Calculations with r2SCAN, carried out in the unnamed code, yielded the work function, mean nearest-neighbour distance and surface energy of the 9 films with (100) faces shown in the table.

| crystal | crystal structure | film | work function (eV) | mean nearest-neighbour distance (Å) | surface energy (J/m²) |
|---|---|---|---|---|---|
| TaNb3S8(100) | Cmmm | 4.2 Å | 5.466 | 2.392 | 0.811 |
| ZnGaCuIr(100) | I-4m2 | 5.7 Å | 4.637 | 2.548 | 1.635 |
| TiNbO4(100) | Cmmm | 6.6 Å | 4.619 | 1.896 | 0.682 |
| HfCo4Ge6(100) | I-42m | 9.2 Å | 4.536 | 2.331 | 1.745 |
| Al2Cu(100) | I4/mcm | 15.2 Å | 4.461 | 2.481 | 1.480 |
| SrCu2Sb2(100) | P4/nmm | 9.0 Å | 4.079 | 2.724 | 0.655 |
| YScSb(100) | P4/nmm | 8.6 Å | 3.519 | 3.052 | 1.234 |
| BaMg2Ge2(100) | I4/mmm | 9.2 Å | 3.044 | 2.803 | 0.893 |
| SrCaSb(100) | I4/mmm | 7.2 Å | 2.887 | 3.279 | 0.729 |

In the present data, the work function and the surface energy are not related in any evident way.